## Crystals of four elements: elastic constant C12 and minimum optical phonon frequency

Here we look at 12 crystals of four elements. Their elastic constant C12 and minimum optical phonon frequency were calculated in UPET with PET-OMAD-S, and the table below shows the results.

| crystal | structure | C12 (GPa) | min. optical phonon at Γ (cm⁻¹) |
|---|---|---|---|
| Hf2TiC2N | P3m1 | 121 | 117 |
| AlCu2IN2 | I-4m2 | 155 | 104 |
| TiTaV2Ge2 | P4mm | 202 | 97 |
| Hf3Nb2CN4 | R-3m | 143 | 86 |
| SiGePbC | R3m | 47 | 74 |
| Hf2Si2PI | P4mm | 66 | 72 |
| AlIn2AsN2 | I-4m2 | 95 | 66 |
| CaLi3GaTe4 | P-43m | 23 | 53 |
| Ga4Bi2SbP | I-42m | 39 | 48 |
| ZrTa2MoC2 | P3m1 | 111 | 43 |
| Pb4TeSeS2 | R3m | 26 | 34 |
| TaNbV2O10 | P4 | 44 | 29 |

Of all the crystals here, Hf2TiC2N has the highest minimum optical phonon frequency (117 cm⁻¹), while TaNbV2O10 has the lowest (29 cm⁻¹). Crystals with a higher elastic constant C12 tend to have a higher minimum optical phonon frequency as well. Not every pair follows the trend. Compare ZrTa2MoC2 and SiGePbC: the elastic constant C12 is 111 GPa for ZrTa2MoC2 and 47 GPa for SiGePbC, while the minimum optical phonon frequency is 43 cm⁻¹ and 74 cm⁻¹, so here the minimum optical phonon frequency is lower for the crystal whose elastic constant C12 is higher. Grouping the crystals gives the following means for the minimum optical phonon frequency: 93 cm⁻¹ for the 4 that contain nitrogen, and 56 cm⁻¹ for the remainder.